### Calculated band gap, effective electron mass and formation energy of crystals that contain germanium

The table lists band gap, effective electron mass and formation energy for 10 crystals that contain germanium, calculated with PBEsol in GPAW. The column of mean atomic mass follows directly from each formula.

<table>
<tr><th>crystal</th><th>band gap (eV)</th><th>electron mass (mₑ)</th><th>formation energy (eV/atom)</th><th>mean atomic mass (u)</th></tr>
<tr><td>ZrSi4GeO12 (C2)</td><td>4.777</td><td>0.6</td><td>-2.638</td><td>26.0</td></tr>
<tr><td>Mg4GeSnO8 (P2/m)</td><td>3.106</td><td>0.3</td><td>-2.328</td><td>29.8</td></tr>
<tr><td>CaTi2GeO6 (Fm-3m)</td><td>1.985</td><td>0.6</td><td>-2.609</td><td>30.4</td></tr>
<tr><td>Ti2GeSnO8 (R3m)</td><td>3.673</td><td>1.7</td><td>-2.198</td><td>34.6</td></tr>
<tr><td>SiGeS4 (I-4)</td><td>2.259</td><td>0.8</td><td>-0.508</td><td>38.2</td></tr>
<tr><td>GeSnO4 (Pnc2)</td><td>1.335</td><td>0.2</td><td>-1.707</td><td>42.6</td></tr>
<tr><td>Be2SiGeAs3P (P1)</td><td>0.527</td><td>0.3</td><td>-0.217</td><td>46.8</td></tr>
<tr><td>GeSnS4 (I-4)</td><td>1.968</td><td>0.3</td><td>-0.344</td><td>53.3</td></tr>
<tr><td>GePb2O6 (C2)</td><td>0.346</td><td>0.2</td><td>-1.092</td><td>64.8</td></tr>
<tr><td>Hf4Ni4GeSn3 (P-43m)</td><td>0.436</td><td>0.5</td><td>-0.704</td><td>114.8</td></tr>
</table>

Crystals with a larger band gap mostly have a larger effective electron mass as well. Compare Mg4GeSnO8 with CaTi2GeO6. With 3.106 eV, Mg4GeSnO8 has the larger band gap (against 1.985 eV), yet its effective electron mass of 0.3 mₑ is smaller than the 0.6 mₑ of CaTi2GeO6.